This data set holds 13 crystals of space group I-4 that contain sulfur with their Debye temperature and formation energy, all calculated with PET-OMAD-S using UPET.

<table>
<tr><th>crystal</th><th>elastic Debye temperature (K)</th><th>formation energy (eV/atom)</th></tr>
<tr><td>Li2AlBS4</td><td>432</td><td>−1.0429</td></tr>
<tr><td>Al2CdS4</td><td>316</td><td>−0.9729</td></tr>
<tr><td>Al2HgS4</td><td>277</td><td>−0.8464</td></tr>
<tr><td>AlGaCdS4</td><td>299</td><td>−0.8399</td></tr>
<tr><td>Li2CuPS4</td><td>328</td><td>−0.7527</td></tr>
<tr><td>ZnIn2S4</td><td>240</td><td>−0.6425</td></tr>
<tr><td>ZrCuAgHgS4</td><td>189</td><td>−0.6187</td></tr>
<tr><td>HfCuAgHgS4</td><td>184</td><td>−0.6140</td></tr>
<tr><td>GaAgSnS4</td><td>236</td><td>−0.4531</td></tr>
<tr><td>CuAgHgSnS4</td><td>199</td><td>−0.2907</td></tr>
<tr><td>CuAg2PS4</td><td>250</td><td>−0.2390</td></tr>
<tr><td>InTlTeS4</td><td>167</td><td>−0.2244</td></tr>
<tr><td>CuAgHgPbS4</td><td>187</td><td>−0.1817</td></tr>
</table>

Of all entries, Li2AlBS4 had the highest Debye temperature, at 432 K, and InTlTeS4 the lowest, at 167 K. Where the formation energy was higher, the Debye temperature was mostly lower. CuAg2PS4 and ZrCuAgHgS4 did not fit this. The formation energy of CuAg2PS4 was higher (−0.2390 eV/atom against −0.6187 eV/atom), but its Debye temperature, 250 K, was higher than the 189 K of ZrCuAgHgS4. The 4 crystals that contain aluminium had a mean Debye temperature of 331 K, the others one of 220 K.